# Ionisation energy, mean nearest-neighbour distance and electron affinity computed for single layers

The following table gives calculated values of ionisation energy, mean nearest-neighbour distance and electron affinity for 10 single layers. All calculations used PBE and were run in VASP 6.6.1.

| crystal | ionisation energy (eV) | mean nearest-neighbour distance (Å) | electron affinity (eV) |
|---|---|---|---|
| WMoTe2S2 | 4.94 | 2.5430 | 3.679 |
| Sc4Te2Se3S | 5.48 | 2.6954 | 5.001 |
| Zr2Se3S | 5.76 | 2.6496 | 5.201 |
| CoCl2 | 6.34 | 2.4383 | 5.973 |
| ZrHfPtS6 | 6.35 | 2.4666 | 4.962 |
| ZrHfS4 | 6.43 | 2.5551 | 5.237 |
| BiSbI2Br4 | 6.61 | 2.9041 | 4.174 |
| LaBiI6 | 6.74 | 3.1270 | 3.688 |
| SnO2 | 8.32 | 2.1234 | 5.763 |
| TiSnF8 | 10.71 | 1.8914 | 6.813 |

The mean nearest-neighbour distance is largest for LaBiI6 and smallest for TiSnF8, at 3.1270 Å and 1.8914 Å respectively. Crystals with a larger electron affinity tend to have a smaller mean nearest-neighbour distance. The trend does not hold for every pair. Sc4Te2Se3S has the larger electron affinity (5.001 eV against 3.679 eV), yet its mean nearest-neighbour distance is larger than that of WMoTe2S2 (2.6954 Å against 2.5430 Å). The tendency fails for Zr2Se3S and ZrHfPtS6 too. Although the electron affinity of Zr2Se3S, 5.201 eV, is larger than that of ZrHfPtS6, 4.962 eV, the mean nearest-neighbour distance of Zr2Se3S, 2.6496 Å, is larger than that of ZrHfPtS6, 2.4666 Å. Although the electron affinity of WMoTe2S2 (3.679 eV) nearly equals that of LaBiI6 (3.688 eV), the mean nearest-neighbour distance differs clearly, 2.5430 Å for WMoTe2S2 and 3.1270 Å for LaBiI6.